# Crystals of space group P2_13, calculated density and mean nearest-neighbour distance

Logged here are 9 crystals of space group P2_13 with their density and mean nearest-neighbour distance, computed at the LDA level using CP2K 2026.2.

| crystal | density (g/cm³) | mean nearest-neighbour distance (Å) |
|---|---|---|
| NiGe | 8.939 | 2.4039 |
| AlNi | 6.196 | 2.3577 |
| CoGe | 9.434 | 2.3346 |
| AlCo | 6.310 | 2.3287 |
| NiSi | 6.658 | 2.3217 |
| SnSO | 6.030 | 2.2818 |
| CoSi | 7.015 | 2.2813 |
| SnO2 | 4.373 | 1.8981 |
| GeO2 | 3.881 | 1.7085 |

There is a general tendency in the table for a larger mean nearest-neighbour distance to go with a higher density, although it does not hold for every pair. It does not hold for AlNi against CoSi: mean nearest-neighbour distance 2.3577 Å against 2.2813 Å, but density 6.196 g/cm³ against 7.015 g/cm³, so the density of AlNi is lower. Of the crystals listed, 3 contain oxygen. Their mean density is 4.761 g/cm³, whilst the others come to 7.425 g/cm³. With LDA, volumes generally run slightly below measured values and densities slightly above.